**Electron affinity, ionisation energy, surface energy and minimum direct gap of films with (11-20) faces that contain tellurium**

For 11 films with (11-20) faces that contain tellurium, electron affinity, ionisation energy, surface energy and minimum direct gap were calculated with PBEsol, using the unnamed code. The results are tabulated below.

\begin{tabular}{lrrrrrr}
\hline
crystal & crystal structure & film & electron affinity (eV) & ionisation energy (eV) & surface energy (J/m²) & minimum direct gap (eV) \\
\hline
Zn5Te3S2(11-20) & R3m & 4.1 Å & 3.043 & 5.650 & 0.24 & 2.61 \\
Cd5TeSeS3(11-20) & R3m & 6.4 Å & 4.074 & 5.641 & 0.36 & 1.57 \\
Zn2BeTeSe2(11-20) & P3m1 & 6.0 Å & 3.948 & 5.624 & 0.46 & 1.96 \\
AlAuTe2(11-20) & P3m1 & 4.4 Å & 3.657 & 5.494 & 0.08 & 2.06 \\
MgZn2Cd2Te5(11-20) & R3m & 6.7 Å & 3.648 & 5.322 & 0.31 & 1.78 \\
ZnCdTe2(11-20) & P3m1 & 11.0 Å & 3.663 & 5.282 & 0.23 & 1.62 \\
MgZnHgTe3(11-20) & P3m1 & 11.2 Å & 3.967 & 5.215 & 0.26 & 1.25 \\
ZnInAsTe(11-20) & R3m & 8.6 Å & 3.978 & 5.055 & 0.44 & 1.08 \\
CdPb3Te4(11-20) & R-3m & 11.2 Å & 4.093 & 4.724 & 0.38 & 0.69 \\
Pb5TeSeS3(11-20) & R3m & 6.4 Å & 3.990 & 4.544 & 0.50 & 0.71 \\
GeSn4Te5(11-20) & R-3m & 4.4 Å & 3.866 & 4.432 & 0.27 & 0.58 \\
\hline
\end{tabular}

The table shows a tendency for electron affinity to follow surface energy. Crystals with a higher surface energy mostly have a larger electron affinity. The tendency does not hold for Zn2BeTeSe2(11-20) and Cd5TeSeS3(11-20). Despite a higher surface energy (0.46 J/m² against 0.36 J/m²), Zn2BeTeSe2(11-20) has a smaller electron affinity, 3.948 eV against 4.074 eV. For the 3 crystals that contain selenium, the mean surface energy comes to 0.44 J/m². The other crystals give 0.28 J/m².